### Crystals that contain oxygen: minimum direct gap and effective electron mass

Below are 12 crystals that contain oxygen with their minimum direct gap and effective electron mass. All values were calculated with PBEsol using SIESTA. The geometries used were relaxed with r2SCAN in advance.

```
crystal     structure  minimum direct gap (eV)  electron mass (mₑ)
TiO2             C2/m                     2.93                1.99
LaYAl2O6           R3                     4.08                0.64
Hf2SnO6          Immm                     1.92                0.64
Ba3ZrTi2O9       Cmm2                     2.34                0.60
SrCaHf2O6        P4mm                     3.88                0.57
Y4SiO8           C2/m                     3.47                0.55
Sr3ZrHf2O9     P4/mmm                     3.68                0.49
Ca2ZrHfO6      P4/mmm                     3.67                0.49
KAlSiO4          P31c                     4.63                0.49
Ca2HgB2O6        R-3m                     1.35                0.36
Lu3GaO6            R3                     3.72                0.35
CaSn2PbO6        Pmm2                     1.92                0.24
```

In this table the minimum direct gap and the effective electron mass show no clear relation. The largest effective electron mass belongs to TiO2 and the smallest effective electron mass to CaSn2PbO6.